## Computed volume per atom and density for a set of crystals that contain tin

For 9 crystals that contain tin, the volume per atom and density were calculated with optB88-vdW in SIESTA 5.4.2. The values are given below. Mean atomic masses are taken from the formulas, not from the calculations.

```
crystal      structure  volume per atom (Å³)  mean atomic mass (u)  density (g/cm³)
Sr3Ti2SnO9      P4/mmm                 12.78                 41.42              5.4
SrSn2PbO6       P4/mmm                 14.22                 62.82              7.3
Ba2ZrSnO6        Fm-3m                 14.90                 58.06              6.5
Sn3N4            I-43d                 15.24                 58.88              6.4
SnO             Cmc2_1                 18.24                 67.35              6.1
SnS2          P6_3/mmc                 23.09                 60.94              4.4
Cu2HgSnSe3S         Cm                 25.16                 89.42              5.9
Sr3SnO           Pm-3m                 27.22                 79.51              4.9
SnPbCl6           Pmma                 29.67                 67.33              3.8
```

Volume per atom: maximum for SnPbCl6 (29.67 Å³), minimum for Sr3Ti2SnO9 (12.78 Å³). A higher mean atomic mass tends to go with a larger volume per atom, though not in every case.

An exception is SrSn2PbO6: its mean atomic mass is higher than that of Sn3N4 (62.82 u against 58.88 u), yet its volume per atom is smaller (14.22 Å³ against 15.24 Å³). Cu2HgSnSe3S and SnPbCl6 likewise depart from the tendency. The mean atomic mass of Cu2HgSnSe3S is higher (89.42 u against 67.33 u), but its volume per atom, at 25.16 Å³, is smaller than the 29.67 Å³ of SnPbCl6.